Each of the 15 films with (101) faces in this table has its density of states near the Fermi level, surface energy and work function given, calculated with PBE in Quantum ESPRESSO.

```
crystal,crystal structure,film,DOS within 0.2 eV of the Fermi level (states/eV per atom),surface energy (J/m²),work function (eV)
ZnIn2(101),I4/mcm,8.6 Å,0.473,0.44,3.934
PtSi4(101),P4/nbm,7.3 Å,0.314,0.76,4.591
AgAu(101),P4/mmm,9.6 Å,0.303,0.76,4.850
HfNbO4(101),P4/mmm,5.8 Å,0.718,0.82,3.706
LaCo2As2(101),I4/mmm,11.4 Å,0.671,1.00,4.424
Zr2Al(101),I4/mcm,4.2 Å,1.486,1.66,3.836
Zr2Ni(101),I4/mcm,10.2 Å,1.199,1.75,3.548
NiRu(101),P4/mmm,6.4 Å,1.546,2.02,5.021
WSi2(101),I4/mmm,12.0 Å,0.433,2.12,5.027
FeNi(101),P4/mmm,4.1 Å,1.186,2.13,4.751
YCo2B2(101),I4/mmm,10.0 Å,0.489,2.47,4.815
NiMo(101),P4/nmm,10.9 Å,1.241,2.59,4.846
Ta2Co(101),I4/mcm,9.7 Å,1.085,2.80,4.293
Nb2WMo2(101),I4/mmm,9.4 Å,1.009,3.11,3.562
W2B(101),I4/mcm,7.3 Å,0.581,3.32,4.301
```

The density of states near the Fermi level and the work function vary here without any clear connection. The work function ranges from 3.548 eV for Zr2Ni(101) up to 5.027 eV for WSi2(101). Same density of states near the Fermi level within a small margin, 1.199 states/eV per atom for Zr2Ni(101) and 1.186 states/eV per atom for FeNi(101), but a clear gap in work function: 3.548 eV and 4.751 eV.